# Crystals of the WC type and their calculated density, density of states near the Fermi level, lattice parameter c and volume per atom

The following table presents calculated values of the density, density of states near the Fermi level, lattice parameter c and volume per atom for 9 crystals of the WC type. The calculations were performed in VASP with LDA. As LDA typically yields slightly smaller volumes than are measured, the calculated densities are usually slightly higher than measured ones.

\begin{tabular}{lrrrr}
\hline
crystal & density (g/cm³) & DOS within 0.2 eV of the Fermi level (states/eV per atom) & c (Å) & volume per atom (Å³) \\
\hline
CoAg & 10.4 & 1.34 & 4.3920 & 13.3 \\
TiCo & 7.0 & 1.32 & 3.7208 & 12.6 \\
CoW & 15.8 & 1.07 & 4.1184 & 12.8 \\
NbCu & 9.0 & 0.77 & 4.5721 & 14.4 \\
CoP & 6.5 & 0.71 & 2.4524 & 11.4 \\
PbC & 11.2 & 0.54 & 3.1680 & 16.3 \\
NbP & 6.6 & 0.26 & 3.3208 & 15.5 \\
HfTe & 11.4 & 0.12 & 3.8128 & 22.2 \\
HfS & 10.7 & 0.08 & 3.3801 & 16.3 \\
\hline
\end{tabular}

On the whole, the volume per atom is smaller where the density of states near the Fermi level is higher. The tendency does not hold for CoAg and CoP. The density of states near the Fermi level is 1.34 states/eV per atom for CoAg and 0.71 states/eV per atom for CoP, but the volume per atom of CoAg, 13.3 Å³, is larger than the 11.4 Å³ of CoP.